## Crystals that contain titanium: mean nearest-neighbour distance, formation energy and effective electron mass

Calculations with LDA in VASP gave the mean nearest-neighbour distance, formation energy and effective electron mass of 10 crystals that contain titanium, which are collected in the table.

| crystal | structure | mean nearest-neighbour distance (Å) | formation energy (eV/atom) | electron mass (mₑ) |
|---|---|---|---|---|
| TiGe3C4 | P3m1 | 1.97 | 0.304 | 0.47 |
| TiSnPb2O6 | P4mm | 2.04 | -2.213 | 0.49 |
| Li2TiMoO6 | R-3 | 1.91 | -2.724 | 0.52 |
| Mg2TiGeO6 | R3 | 1.89 | -2.947 | 1.37 |
| Hf4TiSi2SnO16 | P-4m2 | 1.80 | -3.382 | 0.71 |
| KLaTi2O6 | Pmm2 | 2.07 | -3.497 | 0.58 |
| Sr2ZrTiO6 | P4/mmm | 2.12 | -3.611 | 0.56 |
| BaCaHfTiO6 | I-4 | 2.09 | -3.633 | 1.77 |
| Sr2HfTiO6 | P4/mmm | 2.12 | -3.661 | 0.58 |
| BaSrHfTiO6 | Pmm2 | 2.10 | -3.665 | 0.60 |

As a tendency, the crystals whose formation energy is higher show a smaller mean nearest-neighbour distance. One departure from this concerns TiGe3C4 and Hf4TiSi2SnO16. Although the formation energy of TiGe3C4 is higher, at 0.304 eV/atom against -3.382 eV/atom, its mean nearest-neighbour distance is larger, at 1.97 Å against 1.80 Å.